Longitudinal speed of sound and shear modulus across a set of crystals that contain zinc

The table below gives the longitudinal speed of sound and shear modulus of 11 crystals that contain zinc, calculated with PET-OMat-S in UPET. The mean atomic mass follows from the formula of each crystal and was not calculated.

| crystal | structure | mean atomic mass (u) | longitudinal speed of sound (km/s) | shear modulus (GPa) |
|---|---|---|---|---|
| ZnInSiN3 | Cc | 41.72 | 6.89 | 84.9 |
| Zn3SiGe2C3S3 | P31m | 41.81 | 6.70 | 72.0 |
| Zn6Mo | Fm-3m | 69.75 | 4.78 | 53.5 |
| Zn4TeSe2S | Pm | 72.39 | 4.19 | 25.5 |
| MgZn2Se2S | Cmc2_1 | 57.51 | 4.64 | 23.9 |
| ZnIn2Se2S2 | Cmm2 | 73.87 | 3.72 | 20.1 |
| Mg7Zn2CdSe4S6 | P1 | 46.08 | 4.96 | 19.7 |
| MgZnCd2Se2S2 | Fmm2 | 67.07 | 4.23 | 19.6 |
| MgZn3Cd3Se7 | R3m | 79.32 | 3.86 | 19.3 |
| NaVZnO4 | Cmcm | 29.04 | 5.07 | 18.9 |
| ZnCdHg3Te4Se | Cm | 136.89 | 2.90 | 15.1 |

If we sort the table by longitudinal speed of sound, ZnInSiN3 comes out on top with 6.89 km/s and ZnCdHg3Te4Se at the bottom with 2.90 km/s. Here mean atomic mass and longitudinal speed of sound tend to go in opposite directions: where the mean atomic mass is higher, the longitudinal speed of sound is mostly lower. The tendency does not hold everywhere. Take ZnInSiN3 and NaVZnO4: ZnInSiN3 has the higher mean atomic mass, 41.72 u against 29.04 u, but its longitudinal speed of sound of 6.89 km/s is higher than the 5.07 km/s of NaVZnO4.